Table of band gap, ionisation energy and electron affinity for sheets that contain aluminium

In CP2K, we ran PBE+D4 calculations on 7 sheets that contain aluminium. The table holds the resulting band gap, ionisation energy and electron affinity.

| crystal | form | band gap (eV) | ionisation energy (eV) | electron affinity (eV) |
|---|---|---|---|---|
| AlHO2 | single layer | 5.1 | 5.73 | 0.677 |
| AlHSO | single layer | 4.1 | 5.51 | 1.447 |
| AlB2N3 | single layer | 4.0 | 5.41 | 1.396 |
| AlGaCl6 | 2 layers | 3.7 | 7.89 | 4.154 |
| Al2BN3 | single layer | 3.4 | 5.30 | 1.905 |
| Al2SeS | single layer | 2.0 | 5.98 | 3.942 |
| AlBP2 | single layer | 1.8 | 5.43 | 3.683 |

As a tendency, a crystal with a larger electron affinity has a smaller band gap. AlGaCl6 and AlBP2 go against this tendency. The electron affinity is 4.154 eV for AlGaCl6 and 3.683 eV for AlBP2, so it is larger for AlGaCl6, but the band gap of AlGaCl6 is larger: 3.7 eV compared with 1.8 eV. With 4.154 eV, the electron affinity of AlGaCl6 is the largest in this table. The electron affinity of AlHO2, 0.677 eV, is the smallest.